Listed here are 10 crystals that contain cadmium with their elastic constant C33, volume per atom and Debye temperature. The values come from calculations with PBEsol, run in VASP.

```
crystal     structure  C33 (GPa)  volume per atom (Å³)  elastic Debye temperature (K)
KLiCdTe2        I-4m2      38.46                30.192                         144.33
CdSnF6            R-3      48.43                15.340                         233.70
Cd2HgTe3        I-4m2      52.19                34.362                         151.12
Cd2TeSe          P3m1      75.59                31.174                         166.64
CdCuO2          P-4m2     112.91                11.734                         303.58
Zn2Cd2TeS3       P3m1     115.70                23.973                         228.62
BeCd2Se3         P3m1     117.26                24.296                         214.48
CdAgHCO3        P-6m2     129.08                11.933                         212.32
Zn3CdO4         I-42m     149.34                12.823                         329.97
CdPd           P4/mmm     165.13                16.581                         268.78
```

Crystals with a higher Debye temperature tend to have a smaller volume per atom. Against the trend, CdPd combines a higher Debye temperature than CdAgHCO3 (268.78 K versus 212.32 K) with a larger volume per atom (16.581 Å³ versus 11.933 Å³). Close in Debye temperature at 214.48 K and 212.32 K, BeCd2Se3 and CdAgHCO3 stand well apart in volume per atom, at 24.296 Å³ and 11.933 Å³. The volume per atom ranges from 11.734 Å³ for CdCuO2 to 34.362 Å³ for Cd2HgTe3. The 4 crystals that contain tellurium have a mean volume per atom of 29.925 Å³. The others average 15.451 Å³.